Calculations with PBEsol in CP2K 2026.2 supplied the volume per atom and formation energy shown below for 14 crystals that contain gallium.

<table>
<tr><th>crystal</th><th>volume per atom (Å³)</th><th>formation energy (eV/atom)</th></tr>
<tr><td>AlGa2In3Sb6 (C2)</td><td>32.50</td><td>-0.0772</td></tr>
<tr><td>Ga3InSb4 (P-4m2)</td><td>30.85</td><td>-0.0838</td></tr>
<tr><td>Al5GaSb6 (P3m1)</td><td>30.04</td><td>-0.1144</td></tr>
<tr><td>Al2Ga2Sb3P (Amm2)</td><td>27.31</td><td>-0.1551</td></tr>
<tr><td>Al3GaSb3P (Pm)</td><td>27.30</td><td>-0.1581</td></tr>
<tr><td>Ga4SbAs3 (P-43m)</td><td>24.77</td><td>-0.2261</td></tr>
<tr><td>Ga4BSb3As2 (R3m)</td><td>24.66</td><td>-0.0002</td></tr>
<tr><td>Al3GaAs3P (Pm)</td><td>22.65</td><td>-0.4088</td></tr>
<tr><td>Ga2HgS4 (I-4)</td><td>22.38</td><td>-0.6160</td></tr>
<tr><td>Zr3GaMo3Sn (R3)</td><td>18.14</td><td>-0.1150</td></tr>
<tr><td>ScGaGeO (R-3m)</td><td>16.44</td><td>-1.2721</td></tr>
<tr><td>HfGa2MoO8 (Cm)</td><td>12.70</td><td>-2.2869</td></tr>
<tr><td>Sc2GaN3 (C2/m)</td><td>10.69</td><td>-1.4688</td></tr>
<tr><td>Sc2AlGaO6 (R3)</td><td>10.29</td><td>-3.0258</td></tr>
</table>

A higher formation energy generally goes with a larger volume per atom in this table, with some exceptions. The tendency does not hold for Ga4BSb3As2 and Al5GaSb6. With a formation energy of -0.0002 eV/atom, Ga4BSb3As2 exceeds Al5GaSb6 (-0.1144 eV/atom), while its volume per atom of 24.66 Å³ is smaller than the 30.04 Å³ of Al5GaSb6. Another exception concerns Zr3GaMo3Sn and Ga4SbAs3. Of the two, Zr3GaMo3Sn has the higher formation energy, -0.1150 eV/atom as opposed to -0.2261 eV/atom, whereas its volume per atom is smaller: 18.14 Å³ for Zr3GaMo3Sn and 24.77 Å³ for Ga4SbAs3. With a formation energy of -0.1144 eV/atom, Al5GaSb6 nearly matches Zr3GaMo3Sn (-0.1150 eV/atom). Its volume per atom of 30.04 Å³, however, is clearly different from the 18.14 Å³ of Zr3GaMo3Sn. A mean volume per atom of 12.47 Å³ is found for the 3 crystals that contain scandium, and one of 24.85 Å³ for the remainder.